For 14 crystals of space group Cmm2 I calculated the maximum atomic spin moments with PBE, using SIESTA 5.4.2. The results are in the table. The structures were relaxed beforehand with PBEsol, not with the method used here. Unlike the other columns, the mean atomic mass follows directly from the formula.

```
crystal       max. spin moment of an atom (μB)  mean atomic mass (u)
Hf2NbFeO8                                 3.99                    53
TaNb2VO8                                  1.97                    45
KNaMn2Fe2As4                              1.89                    58
Hf2NbVO8                                  1.67                    52
Nb2VWO8                                   1.65                    46
Nb2VMoO8                                  1.50                    38
Hf2VMoO8                                  1.48                    53
NbV2WO8                                   1.47                    42
TiNbV2O8                                  1.39                    31
Hf2TiVO8                                  0.91                    49
Hf2VRuO8                                  0.78                    53
HfTi2TaO8                                 0.47                    49
Hf2TiNbO8                                 0.45                    52
HfTi2NbO8                                 0.34                    41
```

- Hf2NbFeO8 has the largest maximum atomic spin moment in the table, 3.99 μB, and HfTi2NbO8 has the smallest maximum atomic spin moment, 0.34 μB.
- I see no clear relation between maximum atomic spin moment and mean atomic mass in this table.
- Similar maximum atomic spin moment does not mean similar mean atomic mass here: Hf2VMoO8 (1.48 μB, 53 u) and NbV2WO8 (1.47 μB, 42 u).